# Table of minimum direct gap and elastic constant C11 for crystals of three elements

This table contains calculated minimum direct gap and elastic constant C11 for 10 crystals of three elements. Method: PBE+D3(BJ). Code: unnamed code.

| crystal | minimum direct gap (eV) | C11 (GPa) |
|---|---|---|
| CaPb3I8 (P-3m1) | 2.78 | 28 |
| Au2BrF (I4_1md) | 0.78 | 30 |
| Mg2BrCl3 (P3m1) | 4.60 | 69 |
| SnSb2O6 (R3) | 2.00 | 72 |
| GaInS2 (R3m) | 0.93 | 89 |
| Al4Se3S (P3m1) | 2.23 | 97 |
| Zr2SeS3 (P3m1) | 1.01 | 130 |
| Mo2Te3Se (P3m1) | 0.91 | 146 |
| V2Mo2O11 (R-3m) | 0.75 | 166 |
| CrMoS4 (P-6m2) | 0.73 | 223 |

Mg2BrCl3 has the largest minimum direct gap in the table, 4.60 eV. The smallest is that of CrMoS4, 0.73 eV. A higher elastic constant C11 mostly goes with a smaller minimum direct gap in these crystals. The trend does not hold for Al4Se3S relative to Au2BrF: elastic constant C11 97 GPa against 30 GPa, minimum direct gap 2.23 eV against 0.78 eV. The crystal with the higher elastic constant C11 thus has the larger minimum direct gap. The 3 crystals that contain molybdenum have a mean minimum direct gap of 0.80 eV, the remaining ones 2.05 eV.